The formation energies given here for 8 crystals that contain silicon were obtained by calculation, using r2SCAN as implemented in VASP 6.6.1. Unlike the other columns, the mean atomic mass was not calculated but taken from the formula of each crystal.

| crystal | formation energy (eV/atom) | mean atomic mass (u) |
|---|---|---|
| Si5Ge7Sn2 (Imm2) | 0.054 | 63 |
| VW3Si7Ge (Cm) | -0.278 | 73 |
| WSiC2O8 (Pm) | -1.240 | 30 |
| Si3GeO8 (P321) | -2.712 | 24 |
| Ni2Pd5Si2Ge2 (P3m1) | -0.359 | 77 |
| ZrCo6Si6 (P6/mmm) | -0.483 | 47 |
| Cu2HgSiTe3Se (Cc) | -0.099 | 102 |
| Ti2CoNi2Si4 (P3m1) | -0.609 | 43 |

Of all crystals in the table, Si5Ge7Sn2 has the highest formation energy (0.054 eV/atom) and Si3GeO8 the lowest (-2.712 eV/atom). In most cases, a crystal whose formation energy is higher also has a mean atomic mass that is higher, although there are exceptions. Not every pair follows the trend. Si5Ge7Sn2, whose formation energy is higher than that of Ni2Pd5Si2Ge2 (0.054 eV/atom versus -0.359 eV/atom), has a mean atomic mass of 63 u, which is lower than the 77 u found for Ni2Pd5Si2Ge2.